Calculations with HSE06@PBE in GPAW 26.7.0 give the gap between filled and empty levels and maximum atomic spin moment of 7 point defects in crystals that contain germanium, collected in the table below. Structural relaxation was done beforehand, with PBE.

| crystal | crystal structure | defect | gap between filled and empty levels (eV) | max. spin moment of an atom (μB) |
|---|---|---|---|---|
| KNaGeF6 | F-43m | 16.7% O | 3.57 | 0.52 |
| Si5GeN8 | Pm | N interstitial, cell of 43 atoms | 2.44 | 0.16 |
| SiGeO4 | P2_1 | Si vacancy, cell of 23 atoms | 2.02 | 0.57 |
| HfGeO4 | P6_3mc | Bi-doped, cell of 36 atoms | 1.52 | 0.15 |
| GeO2 | P4_12_12 | Bi-doped, cell of 24 atoms | 1.46 | 0.18 |
| Si3Ge3N8 | R3 | N vacancy (next to 1 Ge and 2 Si), cell of 27 atoms | 1.04 | 0.20 |
| Ga4GeS8 | C2/m | As-doped, cell of 39 atoms | 0.93 | 0.25 |

Looking at gap between filled and empty levels alone, KNaGeF6 with 16.7% O leads with 3.57 eV, and As-doped Ga4GeS8 trails with 0.93 eV. Whatever connection there may be between gap between filled and empty levels and maximum atomic spin moment, it does not show up in these numbers.